Ionisation energy and electron affinity of films with (010) faces from calculation

We calculate the ionisation energy and electron affinity of 6 films with (010) faces with HSE06, using the unnamed plane-wave code, and collect the results in the table below.

```
crystal        crystal structure    film  ionisation energy (eV)  electron affinity (eV)
YS2(010)                    C2/m   6.4 Å                   5.197                     2.6
SrS3(010)                   Aea2  12.1 Å                   5.477                     3.2
Ag2SiTe3(010)             Cmc2_1   3.8 Å                   5.652                     3.6
SrZnO2(010)                 Pnma   6.6 Å                   5.843                     2.7
CdGeN2(010)               Pna2_1  10.3 Å                   6.342                     4.2
CuWO4(010)                  P2/c  16.6 Å                   9.168                     6.3
```

CuWO4(010) has the highest ionisation energy in the table, 9.168 eV, and YS2(010) has the lowest, 5.197 eV. As the electron affinity rises, the ionisation energy tends to rise too. SrS3(010) does not fit this tendency: its electron affinity is larger than that of SrZnO2(010) (3.2 eV against 2.7 eV), yet its ionisation energy is lower, 5.477 eV against 5.843 eV.